**Crystals that contain selenium: formation energy and minimum direct gap**

The table below lists the formation energy and minimum direct gap of 10 crystals that contain selenium, which we calculate with rev-vdW-DF2 in Quantum ESPRESSO 7.5. We take the mean atomic mass from the formula, not from the calculations.

\begin{tabular}{lrrrr}
\hline
crystal & structure & formation energy (eV/atom) & minimum direct gap (eV) & mean atomic mass (u) \\
\hline
PbSe & rock salt & -0.5754 & 0.4 & 143.1 \\
SnPb7Se6S2 & Pm & -0.5815 & 0.2 & 131.7 \\
Pb2SeS & R-3m & -0.6183 & 0.4 & 131.4 \\
GaBiTeSe2 & Cm & -0.3396 & 0.6 & 112.8 \\
CdPbSeS & R3m & -0.5391 & 1.2 & 107.7 \\
Ga3In5Se8 & P3m1 & -0.4950 & 0.2 & 88.4 \\
GaIn3Se2S2 & R3m & -0.5397 & 0.3 & 79.5 \\
Ge8Te2Se5S & Pm & -0.2086 & 0.7 & 78.9 \\
CdSe4S & Pmn2\_1 & 0.0118 & 0.5 & 76.7 \\
GaSe & P6\_3/mmc & -0.3096 & 0.7 & 74.3 \\
\hline
\end{tabular}

Most crystals that have a higher formation energy show a lower mean atomic mass. The tendency does not hold for GaBiTeSe2 and GaIn3Se2S2. With -0.3396 eV/atom against -0.5397 eV/atom, GaBiTeSe2 has the higher formation energy, yet its mean atomic mass (112.8 u) is higher than that of GaIn3Se2S2 (79.5 u). Of all crystals in the table, CdSe4S has the highest formation energy (0.0118 eV/atom) and Pb2SeS the lowest (-0.6183 eV/atom).